This data set holds 16 films that contain indium with their mean nearest-neighbour distance and surface energy, all calculated with MACE-MPA-0 using MACE.

```
crystal         crystal structure    film  mean nearest-neighbour distance (Å)  surface energy (J/m²)
In2Ge2O7(110)                C2/m   5.3 Å                                 1.85                  0.792
LiInO2(11-20)                R-3m   6.4 Å                                 2.03                  1.316
InAgO2(10-10)                R-3m   3.8 Å                                 2.11                  1.098
Y2ScInN4(010)                  Cm   8.4 Å                                 2.21                  1.940
YSc2In2N5(100)               C2/m  19.0 Å                                 2.23                  1.460
Sc2InN3(100)                 C2/m   6.8 Å                                 2.24                  1.006
In2BAs3(11-20)               P3m1   6.0 Å                                 2.32                  0.128
In2CuAgS4(100)                I-4  11.2 Å                                 2.36                  0.721
Al2InP3(11-20)               P3m1   6.0 Å                                 2.37                  0.704
In2Ni3Sb2(010)                 Cm   4.1 Å                                 2.53                  0.842
In2SbP(11-20)                 R3m   6.6 Å                                 2.62                  0.399
GaInSb2(11-20)                R3m   6.7 Å                                 2.71                  0.392
InAlSb2(11-20)                R3m   6.7 Å                                 2.71                  0.419
In3NiAg(11-20)               P3m1   7.0 Å                                 2.72                  0.574
GaInBi2(11-20)               P3m1   6.9 Å                                 2.80                  0.206
CaIn2(11-20)             P6_3/mmc   4.9 Å                                 3.11                  0.660
```

A larger mean nearest-neighbour distance tended to go with a lower surface energy in this table. Not every pair followed it. CaIn2(11-20) had a larger mean nearest-neighbour distance than In2BAs3(11-20) (3.11 Å against 2.32 Å), but a surface energy of 0.660 J/m², which was higher than the 0.128 J/m² of In2BAs3(11-20). The largest mean nearest-neighbour distance in the table belonged to CaIn2(11-20) (3.11 Å), the smallest to In2Ge2O7(110) (1.85 Å).